## Table of electron affinity and ionisation energy: films that contain sulfur

Calculations with HSE06@PBE in GPAW give the electron affinity and ionisation energy of the 9 films that contain sulfur collected in the table. All structures had first been relaxed with PBEsol, and the calculations were then done on them.

| crystal | crystal structure | film | electron affinity (eV) | ionisation energy (eV) |
|---|---|---|---|---|
| K3S2Cl3O7(010) | – | 8 Å, S at the surface | 2.257 | 6.98 |
| NaLiS2(010) | C2/m | 4.6 Å | 2.920 | 5.89 |
| Pb2SeS(11-20) | R-3m | 8.5 Å | 3.271 | 5.00 |
| BaSeS3(100) | P2_1/m | 16.3 Å | 3.327 | 5.26 |
| K3Na2Bi5S10(11-20) | – | 10 Å, Na at the surface | 3.482 | 5.21 |
| AgBi2S3Cl(010) | P2_1/m | 4.0 Å | 3.592 | 6.09 |
| ZnCdHgS3(11-20) | P3m1 | 4.0 Å | 3.667 | 6.58 |
| Sn2S3(010) | Pnma | 5.7 Å | 4.005 | 6.41 |
| Hg5Te2S3(110) | – | 10 Å, Te at the surface | 4.155 | 5.01 |

The ionisation energy and the electron affinity of these crystals do not appear to be related in any clear way.